# Calculated density, volume per atom and band gap of crystals that contain selenium

These are calculated values, not measured ones: density, volume per atom and band gap for 7 crystals that contain selenium, computed with rVV10 using VASP 6.6.1. The mean atomic mass follows from the formula alone and was not computed.

| crystal | density (g/cm³) | mean atomic mass (u) | volume per atom (Å³) | band gap (eV) |
|---|---|---|---|---|
| Ca2Al2Se5 (P-3m1) | 3.66 | 58.8 | 26.7 | 0.5 |
| Ge2SeS (Pm) | 4.55 | 64.1 | 23.4 | 0.3 |
| SiSe2 (CdI2 type) | 4.60 | 62.0 | 22.4 | 0.3 |
| GaInSe2 (I4/mcm) | 5.29 | 85.6 | 26.9 | 0.0 |
| Sn2SeS (Amm2) | 5.37 | 87.1 | 26.9 | 0.5 |
| WSe3 (ReO3 type) | 5.64 | 105.2 | 31.0 | 0.0 |
| HfSeS (P-3m1) | 6.61 | 96.5 | 24.2 | 0.3 |

The extremes of the density are HfSeS at 6.61 g/cm³ and Ca2Al2Se5 at 3.66 g/cm³. There is a tendency for the mean atomic mass to be higher where the density is higher. SiSe2 and Ge2SeS go against this: the density of SiSe2 is higher (4.60 g/cm³ against 4.55 g/cm³), yet its mean atomic mass is lower (62.0 u against 64.1 u).